For 16 crystals that contain vanadium, the density of states near the Fermi level and mean nearest-neighbour distance were calculated with LDA in GPAW and are given below.

\begin{tabular}{lrrr}
\hline
crystal & structure & DOS within 0.2 eV of the Fermi level (states/eV per atom) & mean nearest-neighbour distance (Å) \\
\hline
TaVC2 & R-3m & 0.39 & 2.12 \\
VMnO4 & Cmmm & 0.51 & 1.86 \\
V6PN2 & P312 & 0.68 & 2.00 \\
VN & NiAs type & 0.47 & 2.03 \\
NbV2N3 & P-6 & 0.28 & 1.93 \\
V6BiN2 & P312 & 0.87 & 2.06 \\
VO2 & P4\_2/mnm & 0.78 & 1.88 \\
VPt2 & Immm & 0.67 & 2.65 \\
ZrV3C4 & Pm-3m & 0.53 & 2.12 \\
BaVZnO4 & I4mm & 0.40 & 1.99 \\
V6SbN2 & P312 & 0.84 & 2.04 \\
ZrV2W3 & Cmmm & 0.90 & 2.59 \\
V3Ga & Pm-3n & 1.81 & 2.41 \\
V6AsN2 & P312 & 0.76 & 2.01 \\
HfVN2 & P-6m2 & 0.42 & 2.11 \\
VW2 & I4/mmm & 0.42 & 2.64 \\
\hline
\end{tabular}

Mean nearest-neighbour distance and density of states near the Fermi level show no consistent trend with respect to each other here.